## Calculated mean nearest-neighbour distance and formation energy for crystals of three elements

Here are 12 crystals of three elements with their mean nearest-neighbour distance and formation energy. The values come from PBEsol calculations run in VASP 6.6.1.

<table>
<tr><th>crystal</th><th>mean nearest-neighbour distance (Å)</th><th>formation energy (eV/atom)</th></tr>
<tr><td>BaLa2Cl8 (C2/m)</td><td>2.89</td><td>-2.49</td></tr>
<tr><td>Na3CuI4 (P-43m)</td><td>2.77</td><td>-1.04</td></tr>
<tr><td>CsW2P2 (I4/mmm)</td><td>2.71</td><td>-0.27</td></tr>
<tr><td>TiAl8Ag3 (C222)</td><td>2.69</td><td>0.04</td></tr>
<tr><td>Al4InSb5 (Cm)</td><td>2.68</td><td>-0.10</td></tr>
<tr><td>Zr2SiGe (Pmn2_1)</td><td>2.63</td><td>-0.96</td></tr>
<tr><td>Al4CuIr (Cmmm)</td><td>2.53</td><td>-0.34</td></tr>
<tr><td>Si7GeSn4 (Cm)</td><td>2.45</td><td>0.16</td></tr>
<tr><td>WMo2N3 (Cm)</td><td>2.15</td><td>-0.56</td></tr>
<tr><td>VWO4 (Pnc2)</td><td>1.96</td><td>-2.21</td></tr>
<tr><td>Zr2SiC3 (Cm)</td><td>1.87</td><td>0.23</td></tr>
<tr><td>MgSO4 (Cmcm)</td><td>1.57</td><td>-2.08</td></tr>
</table>

Formation energy and mean nearest-neighbour distance show no clear connection in this set of crystals. The mean nearest-neighbour distance runs from 1.57 Å for MgSO4 up to 2.89 Å for BaLa2Cl8.